Using PBE in CP2K, we computed the Fermi velocity and density of states near the Fermi level of 10 crystals of space group R3m. The table summarizes these results. All structures had been relaxed with PBEsol before these calculations. The mean atomic mass is not a computed result. It follows directly from the chemical formula.

```
crystal  mean atomic mass (u)  mean Fermi velocity (×10⁵ m/s)  DOS within 0.2 eV of the Fermi level (states/eV per atom)
TiCuRu2                    78                             2.7                                                       1.28
SrGeCO                     47                             1.7                                                       1.16
ZnOsAs2                   101                             3.5                                                       0.78
NiGeTeS                    73                             6.4                                                       0.63
NbSiC2                     36                             3.5                                                       0.45
TaSiC2                     58                             3.8                                                       0.37
TiNbCN                     42                             6.4                                                       0.34
TaGe2B                     84                             7.5                                                       0.30
NbCrCN                     43                             4.5                                                       0.27
ZnGeAs2                    72                             4.8                                                       0.16
```

- The density of states near the Fermi level reaches its maximum of 1.28 states/eV per atom for TiCuRu2. Its minimum, 0.16 states/eV per atom, belongs to ZnGeAs2.
- We observe an inverse trend between the Fermi velocity and the density of states near the Fermi level. Exceptions may occur.
- An exception appears for NiGeTeS and NbCrCN. Their Fermi velocities are 6.4 ×10⁵ m/s and 4.5 ×10⁵ m/s, so the Fermi velocity of NiGeTeS is higher. Their densities of states near the Fermi level are 0.63 states/eV per atom and 0.27 states/eV per atom, so the density of states near the Fermi level of NiGeTeS is higher.